Table of band gap and surface energy for films that contain oxygen

This table lists the band gap and surface energy of 10 films that contain oxygen, calculated with PBEsol in VASP 6.6.1.

```
crystal         crystal structure    film  band gap (eV)  surface energy (J/m²)
HfVO4(001)                   P2_1  14.9 Å          0.000                   2.51
MgGeO3(001)                  C2/m  18.7 Å          2.548                   0.69
Zn2SiO4(110)                I-42d   7.5 Å          2.337                   1.01
Ba3In2O6(101)              I4/mmm  12.4 Å          1.028                   0.69
PbO2(100)                    Pbcn   5.1 Å          0.516                   1.09
Ca2CuO3(010)                 Immm   5.7 Å          0.000                   1.31
HfTi2N2O(110)                I4mm   6.5 Å          0.000                   1.42
Sr2ZrTiO6(100)               I4/m  11.2 Å          2.998                   1.10
LiGaO2(100)                Pna2_1  10.8 Å          1.961                   1.38
TiWO5(100)                 Pmn2_1   3.8 Å          2.614                   0.50
```

The surface energy and the band gap mostly move in opposite directions, so a higher surface energy usually means a smaller band gap. Sr2ZrTiO6(100) and Ba3In2O6(101) go against the trend. With 1.10 J/m² against 0.69 J/m², Sr2ZrTiO6(100) has the higher surface energy, yet its band gap of 2.998 eV is larger than the 1.028 eV of Ba3In2O6(101). PbO2(100) and Sr2ZrTiO6(100) have nearly the same surface energy (1.09 J/m² and 1.10 J/m²), but clearly different values of band gap: 0.516 eV and 2.998 eV.